Computed defect formation energy and maximum shift of a host atom of point defects in crystals that contain zirconium

The following 13 point defects in crystals that contain zirconium were calculated with SevenNet-l3i5 in SevenNet, and the table reports their defect formation energy and maximum shift of a host atom.

```
crystal	crystal structure	defect	defect formation energy (eV)	max. shift of a host atom (Å)
Zr2Ga	I4/mcm	O interstitial, cell of 25 atoms	-2.2	0.24
ZrSi5N8	I-4	Zr-on-Si antisite (site 2 of 2), cell of 28 atoms	-1.8	0.32
ZrTiSi4	P2/c	O interstitial, cell of 37 atoms	-0.7	0.43
Zr2Sn2SeS7	Cm	Sn interstitial, cell of 25 atoms	-0.4	0.29
Zr5Al2C3	R-3m	B interstitial, cell of 31 atoms	-0.1	0.10
Zr4Hf	P-6m2	Zr-on-Hf antisite, cell of 40 atoms	0.0	0.02
ZrHfN2	P-6m2	Zr-on-Hf antisite, −1.2% biaxial strain in the (0001) plane, cell of 36 atoms	0.3	0.03
Zr2HfTiO8	I-4	Ti interstitial, cell of 25 atoms	1.3	0.38
ZrCo2	cubic Laves	Zr vacancy, cell of 23 atoms	1.7	0.57
BaNaZrNbO6	F-43m	O interstitial, cell of 31 atoms	3.0	0.66
Zr2SiGeO8	I-4	Si interstitial, cell of 25 atoms	3.2	1.35
ZrHfSe4	–	Hf vacancy, sheet, cell of 35 atoms	6.7	0.11
Ba2ZrTiO6	Fm-3m	Ba vacancy, cell of 29 atoms	8.2	0.09
```

Comparing the defect formation energy with the maximum shift of a host atom across the table reveals no consistent pattern. The maximum shifts of a host atom range from 0.02 Å for the Zr-on-Hf antisite in Zr4Hf to 1.35 Å for the Si interstitial in Zr2SiGeO8. A mean maximum shift of a host atom of 0.70 Å is found for the 3 crystals that contain silicon, against 0.25 Å for all other entries.